We calculated the band gaps of 16 crystals of space group Cm with LDA, using ABINIT 10.8.3, and list them in the table. The calculations use crystal structures that had already been relaxed with another method, PBEsol. The mean atomic mass needs no calculation of the crystal, since it follows from the formula alone. These results say nothing about whether every crystal listed can be synthesised, and some are known only as computed structures.

| crystal | mean atomic mass (u) | band gap (eV) |
|---|---|---|
| Al3GaP4 | 34.3 | 1.5 |
| Nb2AsP3 | 58.9 | 0.0 |
| GaAl3N4 | 25.8 | 3.5 |
| MgZnO2 | 30.4 | 1.9 |
| NbAsP | 66.3 | 0.0 |
| Y2Tl2TeS3 | 101.3 | 1.3 |
| Ga6PN5 | 43.3 | 0.0 |
| TaNbO5 | 50.6 | 2.0 |
| Nb2As3P | 73.6 | 0.0 |
| Y2Tl2Te3S | 125.2 | 0.8 |
| In6PN5 | 65.8 | 0.0 |
| In3AgSn | 114.2 | 0.0 |
| TaVO5 | 44.6 | 1.6 |
| Sc2SiGeO7 | 27.5 | 4.4 |
| AgSnSb3 | 118.4 | 0.0 |
| Rb3TaNb2O9 | 51.1 | 2.2 |

The 5 crystals that contain oxygen have a mean band gap of 2.4 eV, against 0.6 eV for the others. On the whole, the mean atomic mass is lower where the band gap is larger, although the rule is not strict. Y2Tl2TeS3 and Ga6PN5 provide a counterexample. The band gap of Y2Tl2TeS3 is larger (1.3 eV against 0.0 eV), but the mean atomic mass of Y2Tl2TeS3 is higher (101.3 u against 43.3 u).